For 9 crystals of three elements, formation energy, net spin moment per atom outside the frozen 4f shells and volume per atom were computed using PBE in VASP 6.6.1, and the results are collected below. The column for mean atomic mass is taken from the formula of each crystal. With PBE, volumes tend to come out slightly large, which makes densities slightly too low.

| crystal | formation energy (eV/atom) | net moment per atom, without frozen 4f (μB) | mean atomic mass (u) | volume per atom (Å³) |
|---|---|---|---|---|
| DyFe4Bi12 (Immm) | 0.10 | 0.0 | 170.2 | 26.57 |
| Tm2YNi (Pnma) | -0.27 | 0.0 | 121.4 | 25.11 |
| SmCo4Sb6 (I-42m) | -0.16 | 0.2 | 101.5 | 20.36 |
| TbVGe (Pnma) | -0.48 | 0.0 | 94.2 | 20.01 |
| Pr13Mg7Fe4 (R3m) | 0.03 | 0.1 | 92.7 | 27.91 |
| Dy3Ga2Fe6 (Im-3m) | -0.20 | 1.0 | 87.5 | 16.41 |
| TmCr2Fe10 (Immm) | -0.01 | 1.3 | 64.0 | 12.49 |
| TmNi10Si2 (P4/nmm) | -0.45 | 0.0 | 62.5 | 11.85 |
| SmFe2S4 (Cccm) | -1.20 | 0.0 | 55.8 | 19.99 |

Sorting by volume per atom puts the crystals roughly, but not strictly, in order of rising mean atomic mass. Pr13Mg7Fe4 and Tm2YNi go against this: Pr13Mg7Fe4 has the larger volume per atom (27.91 Å³ against 25.11 Å³), yet its mean atomic mass is lower, 92.7 u against 121.4 u. Averaged over the 3 crystals that contain thulium, the volume per atom is 16.48 Å³, against 21.88 Å³ for the rest.